Effective electron mass, band gap and volume per atom computed for crystals that contain selenium

Below are the effective electron mass, band gap and volume per atom of 8 crystals that contain selenium. The calculations used r2SCAN as implemented in VASP.

```
crystal	structure	electron mass (mₑ)	band gap (eV)	volume per atom (Å³)
Cd4Te3Se	P-43m	0.088	1.01	33.60
Zn2Cd2TeSe2S	Pmm2	0.117	1.11	26.18
Al2Ag2TeSe3	C2	0.158	1.68	26.02
Zn3CdSeS3	P3m1	0.170	1.98	21.75
AlCuSeS	P-4	0.195	1.94	19.91
Mg5HgSe2S4	P3m1	0.265	1.65	24.32
Mg7SeS6	Imm2	0.269	3.62	23.06
Sn4TeSeS6	C2	0.351	1.88	31.03
```

The volume per atom ranges from 19.91 Å³ for AlCuSeS to 33.60 Å³ for Cd4Te3Se. There is a tendency for the band gap to be smaller when the volume per atom is larger.

Mg7SeS6 and AlCuSeS go against this tendency. Mg7SeS6 has the larger volume per atom (23.06 Å³ against 19.91 Å³), yet its band gap is larger: 3.62 eV against 1.94 eV. Averaged over the 4 crystals that contain tellurium, the volume per atom is 29.21 Å³. For the rest it is 22.26 Å³.